Notes on crystals that contain indium: band gaps

Below you find the band gaps for 9 crystals that contain indium. The numbers are calculated values. We used optB86b-vdW in VASP. The geometry of each crystal was relaxed earlier, using PBEsol. The column for mean atomic mass needs no calculation. The formula gives it directly.

\begin{tabular}{lrrr}
\hline
crystal & structure & band gap (eV) & mean atomic mass (u) \\
\hline
AlInS3 & R3c & 1.66 & 47.60 \\
In2CdO4 & spinel & 1.05 & 58.01 \\
ScIn3C3 & P6\_3/mmc & 0.43 & 60.78 \\
AlGa2InAs4 & P-4m2 & 0.31 & 72.62 \\
AlInAs2 & R3m & 0.54 & 72.91 \\
AlInSe2 & C2/c & 0.00 & 74.94 \\
Ga2InSbAs2 & P3m1 & 0.00 & 87.64 \\
In3Ni2 & P-3m1 & 0.00 & 92.37 \\
In2Cu & C2/m & 0.00 & 97.73 \\
\hline
\end{tabular}

The band gap and the mean atomic mass mostly move in opposite directions here. Where the band gap is larger, the mean atomic mass is usually lower. Take AlInAs2 and ScIn3C3. The band gap of AlInAs2 is larger, 0.54 eV against 0.43 eV. But its mean atomic mass is higher, 72.91 u against 60.78 u.